The table summarizes the band gap, electron affinity and ionisation energy computed for 8 films that contain oxygen, using the PBE+D3(BJ) method as implemented in CP2K. The crystal structures had been relaxed beforehand with PBE.

```
crystal          crystal structure    film  band gap (eV)  electron affinity (eV)  ionisation energy (eV)
SnSiO4(100)                   P2_1   4.6 Å            2.8                     5.2                     8.0
GaInO3(0001)                   R-3  14.3 Å            1.5                     4.7                     6.2
SiO2(0001)                  P3_221   7.4 Å            4.1                     4.5                     8.5
MgZn2O3(11-20)                P3m1   9.8 Å            1.5                     4.1                     5.7
NaSbO3(10-11)                  R-3   4.5 Å            2.3                     4.1                     6.4
KBrO3(11-20)                   R3m  12.1 Å            4.1                     2.5                     6.6
BaMgC2O6(11-20)               R-3m   5.1 Å            3.9                     2.4                     6.3
K2O(0001)                      P-3  18.1 Å            0.8                     1.1                     1.8
```

A broad positive correlation between band gap and ionisation energy is observed, with a larger band gap mostly going together with a higher ionisation energy. An exception is provided by KBrO3(11-20) and SnSiO4(100): KBrO3(11-20) has the larger band gap (4.1 eV against 2.8 eV), yet its ionisation energy is lower (6.6 eV against 8.0 eV).